**Computed change in volume per atom and maximum gap near the Fermi level of selected point defects in crystals that contain sulfur**

This file covers 8 point defects in crystals that contain sulfur. Their change in volume per atom and maximum gap near the Fermi level are results of calculations with AM05 in SIESTA, not measured values.

```json
[
  {"crystal": "MgHgS2", "crystal structure": "R3m", "defect": "7.14% N, +1.5% biaxial strain in the (0001) plane", "change in volume (%)": -1.884, "max. gap near the Fermi level (eV)": 0.93},
  {"crystal": "Na2AgBi3S6", "crystal structure": "C2/m", "defect": "Sb-doped, cell of 24 atoms", "change in volume (%)": -0.708, "max. gap near the Fermi level (eV)": 0.88},
  {"crystal": "Rb2GeS3", "crystal structure": "C2/m", "defect": "5.56% Br", "change in volume (%)": 1.380, "max. gap near the Fermi level (eV)": 1.03},
  {"crystal": "LuSF", "crystal structure": "R-3m", "defect": "12.5% Zr", "change in volume (%)": -1.688, "max. gap near the Fermi level (eV)": 1.61},
  {"crystal": "AgPTeS", "crystal structure": "Cc", "defect": "12.5% As", "change in volume (%)": -1.927, "max. gap near the Fermi level (eV)": 0.22},
  {"crystal": "AgGaS2", "crystal structure": "I-42d", "defect": "12.5% Zn", "change in volume (%)": 0.435, "max. gap near the Fermi level (eV)": 0.94},
  {"crystal": "CdS", "crystal structure": "zinc blende", "defect": "N-doped, cell of 32 atoms", "change in volume (%)": -2.944, "max. gap near the Fermi level (eV)": 1.12},
  {"crystal": "PbS", "crystal structure": "rock salt", "defect": "12.5% Au", "change in volume (%)": -0.907, "max. gap near the Fermi level (eV)": 0.33}
]
```

Within the table, the change in volume per atom is largest for Rb2GeS3 with 5.56% Br, at 1.380 %, and smallest for N-doped CdS, at -2.944 %. No systematic connection between the maximum gap near the Fermi level and the change in volume per atom is apparent in these data. MgHgS2 with 7.14% N and AgGaS2 with 12.5% Zn have nearly the same maximum gap near the Fermi level (0.93 eV and 0.94 eV) but clearly different values of the change in volume per atom (-1.884 % and 0.435 %).